This page lists the formation energy, density and volume per atom of 19 crystals of space group P4/mmm that contain tellurium. I calculated all values with PBE in Quantum ESPRESSO 7.5.

| crystal | formation energy (eV/atom) | density (g/cm³) | volume per atom (Å³) |
|---|---|---|---|
| Ba3ZnP2Te | -1.12 | 4.315 | 36.7 |
| SnPb3Te4 | -0.38 | 7.472 | 34.7 |
| SnPbTe2 | -0.35 | 7.083 | 34.1 |
| SnPb3Te3S | -0.36 | 7.250 | 33.1 |
| BaSrTeO | -1.71 | 4.777 | 32.0 |
| SnPbTeSe | -0.39 | 6.966 | 31.7 |
| SnPb3Te2S2 | -0.37 | 7.092 | 31.0 |
| SnPbTeS | -0.34 | 6.627 | 30.4 |
| GeSnTe2 | -0.15 | 6.157 | 30.1 |
| SnPb3TeS3 | -0.45 | 6.985 | 28.6 |
| GeSnTeSe | -0.22 | 5.960 | 27.7 |
| TeSe | 0.10 | 6.215 | 27.6 |
| HgSnTeS | -0.10 | 7.233 | 27.5 |
| CdSnTeS | -0.28 | 5.973 | 27.2 |
| GeSnTeS | -0.09 | 5.396 | 27.0 |
| NaLiSc2Te4 | -1.04 | 4.919 | 26.6 |
| MnCrTe2 | -0.02 | 6.325 | 23.8 |
| Zr2TeN | -0.09 | 6.882 | 19.5 |
| SiTeH2 | 0.26 | 4.095 | 16.0 |

Where the volume per atom is larger, the formation energy is usually lower. One case against the trend: for SnPbTeS the volume per atom is 30.4 Å³ and the formation energy is -0.34 eV/atom, for NaLiSc2Te4 the volume per atom is 26.6 Å³ and the formation energy is -1.04 eV/atom. The larger volume per atom here comes with the higher formation energy. I would not tell GeSnTeS and NaLiSc2Te4 apart by volume per atom (27.0 Å³ and 26.6 Å³), but their formation energy values, -0.09 eV/atom and -1.04 eV/atom, differ clearly.